Crystals that contain tin and their refractive indices

Calculations with VASP 6.6.1 at the HLE16 level have now been completed for 7 crystals that contain tin, and the table gives their refractive indices. As input, the calculations used structures previously relaxed with r2SCAN. The column of mean atomic masses follows from each formula and needs no calculation.

\begin{tabular}{lrrr}
\hline
crystal & structure & long-wavelength refractive index & mean atomic mass (u) \\
\hline
SnO2 & Pbcn & 2.00 & 50 \\
HfSnO4 & Pnc2 & 2.04 & 60 \\
HfSn3O8 & P2 & 2.01 & 55 \\
Sc2SiSnO7 & Cm & 1.84 & 32 \\
Sc2GeSnO7 & Cm & 1.88 & 36 \\
Sc2TiSnO7 & Cm & 1.98 & 33 \\
Hf3SnO8 & P2 & 2.07 & 65 \\
\hline
\end{tabular}

At 2.07, the refractive index of Hf3SnO8 is the highest in the set, while Sc2SiSnO7 comes lowest with 1.84. Where the refractive index is higher, the mean atomic mass is usually higher too.

Against this trend, Sc2TiSnO7 has a higher refractive index than Sc2GeSnO7 (1.98 and 1.88), but its mean atomic mass of 33 u is lower than the 36 u of Sc2GeSnO7. For the rest of the table the mean refractive index is 2.03, whereas the 3 crystals that contain scandium average 1.90.